The table below lists the change in volume per atom, density of states near the Fermi level and distance to the site's neighbours of 11 point defects in crystals that contain platinum, all calculated with PBEsol in CP2K.

| crystal | crystal structure | defect | change in volume (%) | DOS within 0.4 eV of the Fermi level (states/eV per atom) | mean distance to neighbours (Å) |
|---|---|---|---|---|---|
| Pt | fcc | Lu-doped, cell of 36 atoms | 0.888 | 1.4 | 2.7938 |
| PtSn2 | fluorite | Ni-doped, cell of 24 atoms | -1.304 | 0.4 | 2.7639 |
| PtSb2 | Pa-3 | Sn-doped, cell of 24 atoms | 0.115 | 0.2 | 2.7583 |
| AlCuPt2 | P4/mmm | 25% Ag | 2.424 | 0.2 | 2.7513 |
| Pt4Si3Ge | Pm | 16.7% As | 2.161 | 0.3 | 2.7229 |
| PdPt3Si3Ge | Pm | 16.7% As, +1.5% biaxial strain in the (100) plane | 1.362 | 0.3 | 2.6820 |
| NiPt3Si4 | Pm | 25% As | 4.173 | 0.3 | 2.6529 |
| Pt3IrSi4 | Pm | 25% Ga | 1.760 | 0.2 | 2.6198 |
| Ga2Pt | I4/mmm | 12.5% Zn, −0.8% biaxial strain in the (001) plane | -0.341 | 0.4 | 2.6061 |
| PtTe2 | CdI2 type | Fe-doped, cell of 27 atoms | -1.650 | 0.4 | 2.5756 |
| Co2NiPtSi4 | Pm | 12.5% Al | 0.967 | 0.3 | 2.5105 |

The distance to the site's neighbours ranges from 2.5105 Å for Co2NiPtSi4 with 12.5% Al up to 2.7938 Å for Lu-doped Pt. In this set of crystals, knowing the density of states near the Fermi level tells us little about the distance to the site's neighbours.